# Crystals that contain gallium: elastic constant C12, maximum zone-centre phonon frequency without LO shift and elastic constant C11

Here are 11 crystals that contain gallium, each with its elastic constant C12, maximum zone-centre phonon frequency without LO shift and elastic constant C11 as calculated with PET-OMat-S in UPET.

\begin{tabular}{lrrrr}
\hline
crystal & structure & C12 (GPa) & max. phonon at Γ, no LO shift (cm⁻¹) & C11 (GPa) \\
\hline
GaFeMo & I4mm & 116.32 & 255.7 & 287.70 \\
CeGa2Co2 & I4/mmm & 91.00 & 276.6 & 128.22 \\
ThGa12 & Fm-3m & 52.67 & 297.3 & 43.23 \\
GaIn6As6P & R3m & 31.61 & 299.0 & 89.83 \\
Al2GaIn2As5 & R3m & 34.91 & 354.1 & 103.28 \\
Al4GaInAs6 & P3m1 & 38.17 & 369.4 & 115.64 \\
Al3Ga2As4N & I-4m2 & 38.32 & 463.6 & 143.64 \\
AlGa2PN2 & I-4m2 & 51.01 & 589.6 & 244.15 \\
AlGa2BN4 & P-42m & 139.26 & 739.2 & 348.55 \\
Al5Ga2InN8 & P-42m & 127.29 & 771.9 & 268.67 \\
NaLiGaH2 & I4mm & 15.13 & 1138.2 & 63.92 \\
\hline
\end{tabular}

There is a clear tendency here. Where the elastic constant C11 is higher, the elastic constant C12 is usually higher too. Compare Al2GaIn2As5 and ThGa12. The elastic constant C11 is 103.28 GPa for Al2GaIn2As5 and 43.23 GPa for ThGa12, so Al2GaIn2As5 has the higher elastic constant C11. Still, its elastic constant C12 of 34.91 GPa is lower than the 52.67 GPa of ThGa12.

Likewise, AlGa2PN2 has a higher elastic constant C11 than CeGa2Co2, at 244.15 GPa against 128.22 GPa, and still a lower elastic constant C12, at 51.01 GPa against 91.00 GPa. In the table, 4 crystals contain nitrogen. Their mean elastic constant C11 is 251.25 GPa, compared with 118.83 GPa for the rest.